Each of the 7 crystals that contain nitrogen in the table was calculated with PET-MAD-S 1.6 using UPET, and the columns give their elastic constant C13 and density.

| crystal | C13 (GPa) | density (g/cm³) |
|---|---|---|
| TiWN (P3m1) | 199 | 11.322 |
| Zr3HfMo2N6 (P-3m1) | 190 | 8.661 |
| YSc2Ga2N5 (R-3m) | 93 | 5.787 |
| KNaPbN2 (P-4m2) | 24 | 4.716 |
| SrMg2N2 (P-3m1) | 50 | 3.784 |
| TiBN2Cl (I-4m2) | 92 | 3.346 |
| Na4PI2N (P3m1) | 11 | 3.139 |

Of the crystals listed, TiWN has the highest elastic constant C13, 199 GPa, and Na4PI2N the lowest, 11 GPa. If the crystals are compared in pairs, the one with the higher elastic constant C13 mostly has the higher density too. TiBN2Cl and KNaPbN2 go against this trend. TiBN2Cl has the higher elastic constant C13 of the two (92 GPa against 24 GPa), yet its density, 3.346 g/cm³, is lower than that of KNaPbN2, 4.716 g/cm³.